**Results for crystals that contain silicon: effective electron mass and band gap**

This table lists the effective electron mass and band gap of 10 crystals that contain silicon, calculated with mBJ in VASP. The crystal structures were relaxed with PBEsol before these calculations. The mean atomic mass column comes straight from the chemical formula, not from the calculations.

```
crystal,mean atomic mass (u),electron mass (mₑ),band gap (eV)
Si2SnO6 (C222),30.1,0.81,5.46
Si3GeSeN4O (P1),30.8,0.75,4.54
Y2SiGeO7 (Cm),35.5,0.67,6.81
ZnSi2GeO7 (C2),27.8,0.46,5.34
ZnCdSi2O6 (Cm),33.0,0.41,2.97
Si2SnCO8 (Imm2),26.2,0.40,3.87
Cd4SiGeO8 (P3m1),48.5,0.39,3.36
Si4SnC5 (Imm2),29.1,0.33,1.66
ZrSiGeN4 (Cm),35.4,0.28,1.17
Si2GeSn3N8 (Imm2),42.6,0.23,1.91
```

At 6.81 eV, the band gap of Y2SiGeO7 is the largest band gap here. The smallest band gap is that of ZrSiGeN4, at 1.17 eV. On the whole, a larger band gap goes along with a larger effective electron mass in this table.

Compare Y2SiGeO7 with Si2SnO6. Although the band gap of Y2SiGeO7 is larger (6.81 eV against 5.46 eV), its effective electron mass is smaller, at 0.67 mₑ against 0.81 mₑ. The mean band gap is 4.62 eV across the 7 crystals that contain oxygen, compared with 1.58 eV across the others.